Using VASP 6.6.1 with PBE+U, we calculated the net spin moment per atom, formation energy and volume per atom of 11 crystals that contain oxygen, and the results are collected in the table. The mean atomic mass needs no calculation beyond the formula itself.

```
crystal,structure,net moment per atom (μB),formation energy (eV/atom),volume per atom (Å³),mean atomic mass (u)
Zr2FeO5,Cmcm,0.500,-3.288,14.06,39.8
Y2MnSbO7,Imma,0.364,-2.961,12.51,42.4
K2NbVO6,P4/mmm,0.000,-2.505,12.47,31.8
BaV6O16,Amm2,0.000,-2.328,11.90,30.4
Li3V2TlO6,Pc,0.167,-2.198,12.76,35.3
Al2Ni2Sb2O9,Pbam,0.218,-2.047,13.11,37.3
LiNiMo2O8,C2/c,0.250,-1.849,11.19,32.1
Na3VMn2O8,P-3m1,0.429,-1.801,12.80,25.6
CsNa7Fe2O6,C2/m,0.500,-1.545,17.00,31.3
Cd2FeRuO6,Cmcm,0.475,-1.271,17.59,47.8
MnTlAgO3,Pnma,0.500,-1.125,17.76,69.2
```

Close in volume per atom, at 12.76 Å³ and 12.80 Å³, the crystals Li3V2TlO6 and Na3VMn2O8 still differ markedly in net spin moment per atom, with 0.167 μB and 0.429 μB. Sorting by volume per atom shows a tendency: the larger the volume per atom, the larger the net spin moment per atom, with some departures.

Consider K2NbVO6 and LiNiMo2O8. Although the volume per atom of K2NbVO6 is larger (12.47 Å³ against 11.19 Å³), its net spin moment per atom is smaller: 0.000 μB against 0.250 μB. The comparison of Al2Ni2Sb2O9 with Y2MnSbO7 runs against the tendency too: volume per atom is 13.11 Å³ for Al2Ni2Sb2O9 and 12.51 Å³ for Y2MnSbO7, so Al2Ni2Sb2O9 has the larger volume per atom, but net spin moment per atom is 0.218 μB for Al2Ni2Sb2O9 and 0.364 μB for Y2MnSbO7, which makes it smaller for Al2Ni2Sb2O9. Crystals that contain vanadium, 4 in all, reach a mean net spin moment per atom of 0.149 μB. The remaining ones come to 0.401 μB.

Calculations of this kind do not show whether all of these crystals can be made. Some exist only on paper.